The distance to the site's neighbours and change in volume per atom listed here for 10 point defects in crystals that contain carbon are calculated values. We obtained them with PBE in SIESTA 5.4.2.

<table>
<tr><th>crystal</th><th>crystal structure</th><th>defect</th><th>mean distance to neighbours (Å)</th><th>change in volume (%)</th></tr>
<tr><td>SiC</td><td>P6_3mc</td><td>3.12% B</td><td>1.97</td><td>0.71</td></tr>
<tr><td>K2PtC2</td><td>P-3m1</td><td>25% Au, +2% biaxial strain in the (0001) plane</td><td>1.98</td><td>0.14</td></tr>
<tr><td>W2Si3C5</td><td>P3m1</td><td>20% N</td><td>2.05</td><td>-2.18</td></tr>
<tr><td>TiNb2C3</td><td>P-3m1</td><td>16.7% N</td><td>2.25</td><td>-0.66</td></tr>
<tr><td>NbMoCN</td><td>P3m1</td><td>25% Sb</td><td>2.34</td><td>5.85</td></tr>
<tr><td>ZrHf2C3</td><td>P2/m</td><td>16.7% B</td><td>2.39</td><td>1.72</td></tr>
<tr><td>Ti4WC5</td><td>R-3m</td><td>20% P</td><td>2.52</td><td>9.45</td></tr>
<tr><td>WSiC2</td><td>P6_3mc</td><td>25% Bi</td><td>2.54</td><td>10.31</td></tr>
<tr><td>Ti2AlC</td><td>P6_3/mmc</td><td>12.5% Zn</td><td>2.99</td><td>0.03</td></tr>
<tr><td>Ca2Y2As2C</td><td>P-6m2</td><td>12.5% Se</td><td>3.02</td><td>0.06</td></tr>
</table>

We see no clear connection between the change in volume per atom and the distance to the site's neighbours of these crystals. The largest change in volume per atom here is that of WSiC2 with 25% Bi, 10.31 %, and the smallest is that of W2Si3C5 with 20% N, -2.18 %. The 3 crystals that contain tungsten have a mean change in volume per atom of 5.86 %. The others have a mean of 1.12 %.